The table below lists the ionisation energy and electron affinity of 10 single layers, calculated with r2SCAN in GPAW. The calculations start from structures that had been relaxed beforehand with PBE+D3(BJ).

| crystal | ionisation energy (eV) | electron affinity (eV) |
|---|---|---|
| SnSeS | 6.4 | 5.3 |
| Sb2Te3 | 5.0 | 4.1 |
| CuI | 4.9 | 2.4 |
| TiS2 | 5.9 | 5.8 |
| TiIN | 5.5 | 5.4 |
| GeSe2 | 5.8 | 5.7 |
| PtSe2 | 6.0 | 4.4 |
| CdCl2 | 8.4 | 3.8 |
| InSe | 6.3 | 4.2 |
| ZnCdCl4 | 8.2 | 3.5 |

CdCl2 shows the highest ionisation energy in the table (8.4 eV), while the lowest belongs to CuI (4.9 eV). In this table, the electron affinity and the ionisation energy show no clear relation to each other.